We consider 10 crystals of space group Im-3m. For each of them, elastic constant C12, electron–phonon coupling constant and volume per atom were calculated with PBEsol, using the unnamed code.

| crystal | C12 (GPa) | electron–phonon coupling λ | volume per atom (Å³) |
|---|---|---|---|
| Ti3Mo5 | 167.8 | 0.952 | 15.231 |
| Ti3W5 | 189.8 | 0.807 | 15.495 |
| V7Cu | 150.1 | 0.768 | 12.692 |
| V7Rh | 153.8 | 0.718 | 12.898 |
| V7Pt | 149.6 | 0.294 | 13.075 |
| V3Mo5 | 158.6 | 0.264 | 14.351 |
| Ta3Mo5 | 162.6 | 0.236 | 16.059 |
| Nb3W5 | 177.0 | 0.208 | 16.271 |
| V3W5 | 191.3 | 0.206 | 14.592 |
| Ta3W5 | 196.2 | 0.192 | 16.270 |

For Nb3W5 the volume per atom is 16.271 Å³, the largest value in the table. For V7Cu it is 12.692 Å³, the smallest value. Compare any two crystals in the table. In most cases, the one with the larger volume per atom also has the higher elastic constant C12. An exception to the trend: Ta3Mo5 has a larger volume per atom than V3W5 (16.059 Å³ against 14.592 Å³), but a lower elastic constant C12 (162.6 GPa against 191.3 GPa). Take V3W5 14.592 Å³, Nb3W5 16.271 Å³, Ta3W5 16.270 Å³. From one member to the next, a single element is replaced by the one below it in its group. The volume per atom rises at some steps and falls at others.